Point defects in crystals that contain hydrogen: maximum gap near the Fermi level and change in volume per atom

We start from a table of 11 point defects in crystals that contain hydrogen. The columns give the maximum gap near the Fermi level and change in volume per atom, which were obtained from PBEsol calculations run in GPAW 26.7.0.

<table>
<tr><th>crystal</th><th>crystal structure</th><th>defect</th><th>max. gap near the Fermi level (eV)</th><th>change in volume (%)</th></tr>
<tr><td>KMgH3</td><td>cubic perovskite</td><td>Ba-doped, cell of 40 atoms</td><td>2.297</td><td>3.1</td></tr>
<tr><td>SrH2</td><td>Pnma</td><td>La-doped, cell of 24 atoms</td><td>2.550</td><td>-0.7</td></tr>
<tr><td>NaLi2H3</td><td>P-3m1</td><td>Ca-doped, cell of 54 atoms</td><td>3.302</td><td>2.2</td></tr>
<tr><td>NaH</td><td>rock salt</td><td>Li-doped, cell of 32 atoms</td><td>3.500</td><td>-2.5</td></tr>
<tr><td>ScHF2</td><td>P4/mmm</td><td>12.5% O</td><td>2.804</td><td>-0.7</td></tr>
<tr><td>K3ZnH5</td><td>I4/mcm</td><td>Cs-doped, cell of 36 atoms</td><td>3.255</td><td>2.7</td></tr>
<tr><td>K2PtH4</td><td>I4/mmm</td><td>Ca-doped, cell of 28 atoms</td><td>2.409</td><td>-4.4</td></tr>
<tr><td>RbKH2</td><td>P4/mmm</td><td>Na-doped, cell of 32 atoms</td><td>2.375</td><td>-1.9</td></tr>
<tr><td>Cs2PtH6</td><td>Fm-3m</td><td>Cr-doped, cell of 36 atoms</td><td>2.121</td><td>-0.1</td></tr>
<tr><td>LiH</td><td>rock salt</td><td>Pd-doped, cell of 54 atoms</td><td>0.793</td><td>0.8</td></tr>
<tr><td>CuH</td><td>wurtzite</td><td>Pt-doped, cell of 36 atoms</td><td>0.649</td><td>1.4</td></tr>
</table>

In this set of crystals, knowing the maximum gap near the Fermi level tells us little about the change in volume per atom. If we sort by maximum gap near the Fermi level, Li-doped NaH comes out on top with 3.500 eV and Pt-doped CuH ends up last with 0.649 eV.